Listed here are 10 crystals that contain cobalt together with their mean nearest-neighbour distance and maximum zone-centre phonon frequency without LO shift. The values were computed with PET-OMat-S in UPET. Mean atomic masses follow from the formulas alone and are not part of the computed results.

| crystal | structure | mean atomic mass (u) | mean nearest-neighbour distance (Å) | max. phonon at Γ, no LO shift (cm⁻¹) |
|---|---|---|---|---|
| TiCo2WO8 | Amm2 | 39.80 | 1.82 | 909.65 |
| Mn2Co2N | P4/mmm | 48.35 | 2.02 | 726.53 |
| Co8GeN | P-42m | 55.81 | 2.08 | 733.70 |
| ZnFe2Co4Si | R-3m | 55.11 | 2.41 | 334.46 |
| CoPt3SiGe3 | Pm | 111.27 | 2.43 | 373.25 |
| VCo2Ir2Ge | P-6m2 | 104.31 | 2.46 | 257.72 |
| Ta4Co6CuAg | Cm | 104.07 | 2.50 | 376.28 |
| CoRhRu | I4mm | 87.64 | 2.57 | 251.72 |
| CoMo | CsCl type | 77.44 | 2.60 | 110.37 |
| CoCu2Ag | P2/m | 73.47 | 2.63 | 252.35 |

The data indicate that a lower maximum zone-centre phonon frequency without LO shift is usually found alongside a larger mean nearest-neighbour distance. Against the tendency, Ta4Co6CuAg shows a larger mean nearest-neighbour distance than ZnFe2Co4Si (2.50 Å against 2.41 Å) together with a higher maximum zone-centre phonon frequency without LO shift (376.28 cm⁻¹ against 334.46 cm⁻¹). Of all entries, CoCu2Ag has the largest mean nearest-neighbour distance (2.63 Å) and TiCo2WO8 the smallest (1.82 Å).